### Computed values of minimum direct gap and effective hole mass for sheets that contain selenium

The table lists the minimum direct gap and effective hole mass of 7 sheets that contain selenium, calculated with optB88-vdW in SIESTA. Structural relaxation preceded these calculations and was performed with PBE+D3(BJ).

```
crystal	form	minimum direct gap (eV)	hole mass (mₑ)
GaInSe2	single layer	1.72	3.041
W3MoSe2S6	2 layers	1.44	0.942
Hf4Se5S3	2 layers	0.60	0.195
MoSeS	2 layers	1.50	1.157
Bi3SbTe5Se	3 layers	0.37	0.510
WSeS	4 layers	1.76	0.626
Cu2WSe2S2	2 layers	1.49	0.618
```

A larger minimum direct gap tends to accompany a larger effective hole mass, though not in every case. WSeS departs from this tendency: its minimum direct gap is larger than that of MoSeS (1.76 eV against 1.50 eV), yet its effective hole mass is smaller (0.626 mₑ against 1.157 mₑ). The largest and smallest values of the effective hole mass are those of GaInSe2 (3.041 mₑ) and Hf4Se5S3 (0.195 mₑ).